Here are lattice parameter b and effective hole mass for 6 crystals of space group Pmc2_1 that contain nitrogen. Every value was calculated with PBEsol, using VASP.

| crystal | b (Å) | hole mass (mₑ) |
|---|---|---|
| GaInN2 | 5.84 | 0.18 |
| GaAlN2 | 5.44 | 0.60 |
| ScBN2 | 5.61 | 0.68 |
| Zn3WN4 | 5.63 | 1.39 |
| CaAlNO | 6.27 | 1.20 |
| Zn3MoN4 | 5.61 | 1.31 |

Zn3WN4 has the largest effective hole mass here (1.39 mₑ), and GaInN2 the smallest (0.18 mₑ). In this table, lattice parameter b and effective hole mass don't appear to be related in any clear way. ScBN2 and Zn3WN4 have nearly the same lattice parameter b (5.61 Å and 5.63 Å), yet their effective hole mass differs clearly, 0.68 mₑ against 1.39 mₑ.